## Calculated values of mean nearest-neighbour distance, Fermi velocity and bulk modulus for crystals of the CsCl type

Using the unnamed code, r2SCAN calculations were carried out for 8 crystals of the CsCl type. The table holds their calculated mean nearest-neighbour distance, Fermi velocity and bulk modulus.

| crystal | mean nearest-neighbour distance (Å) | mean Fermi velocity (×10⁵ m/s) | bulk modulus (GPa) |
|---|---|---|---|
| CaLi | 3.468 | 6.152 | 16.62 |
| LaIn | 3.428 | 4.165 | 51.21 |
| CaHg | 3.254 | 8.723 | 41.46 |
| CaPd | 3.035 | 7.054 | 61.03 |
| MoSb | 2.861 | 5.078 | 173.11 |
| MgPd | 2.734 | 8.357 | 102.69 |
| TiMo | 2.731 | 4.232 | 180.15 |
| AlRu | 2.582 | 5.806 | 221.74 |

The largest mean nearest-neighbour distance in the table belonged to CaLi (3.468 Å), the smallest to AlRu (2.582 Å). In general, the mean nearest-neighbour distance was smaller where the bulk modulus was higher. LaIn and CaHg went against this tendency. LaIn had the higher bulk modulus (51.21 GPa against 41.46 GPa), yet its mean nearest-neighbour distance (3.428 Å) was larger than that of CaHg (3.254 Å).